Computed volume per atom, Fermi velocity and density of states near the Fermi level of crystals of space group Pmm2

For 9 crystals of space group Pmm2, volume per atom, Fermi velocity and density of states near the Fermi level were calculated with RPBE in SIESTA. The table sums up what came out. Keep in mind that the mean atomic mass is taken from the formula rather than calculated.

| crystal | volume per atom (Å³) | mean atomic mass (u) | mean Fermi velocity (×10⁵ m/s) | DOS within 0.2 eV of the Fermi level (states/eV per atom) |
|---|---|---|---|---|
| InAlSb2 | 27.2 | 96.3 | 9.525 | 0.426 |
| AlInSbN | 22.0 | 69.4 | 7.111 | 0.324 |
| AlWN2 | 9.9 | 59.7 | 5.233 | 0.241 |
| NbMoN2 | 10.7 | 54.2 | 4.268 | 0.417 |
| TiCu2W | 14.7 | 89.7 | 3.710 | 0.818 |
| TiNbCu2 | 15.4 | 67.0 | 3.668 | 0.757 |
| TiTaCu2 | 15.4 | 89.0 | 3.466 | 0.732 |
| CrMoN2 | 9.4 | 44.0 | 3.174 | 0.685 |
| TiVCu2 | 14.0 | 56.5 | 3.084 | 0.847 |

Sorting by volume per atom mostly sorts by mean atomic mass as well: crystals with a larger volume per atom generally show a higher mean atomic mass. AlInSbN and TiCu2W are a case where it does not hold. AlInSbN has 22.0 Å³ for volume per atom and TiCu2W has 14.7 Å³, yet the mean atomic mass of AlInSbN is lower, at 69.4 u against 89.7 u. Of all the crystals listed, InAlSb2 has the largest volume per atom (27.2 Å³) and CrMoN2 the smallest (9.4 Å³).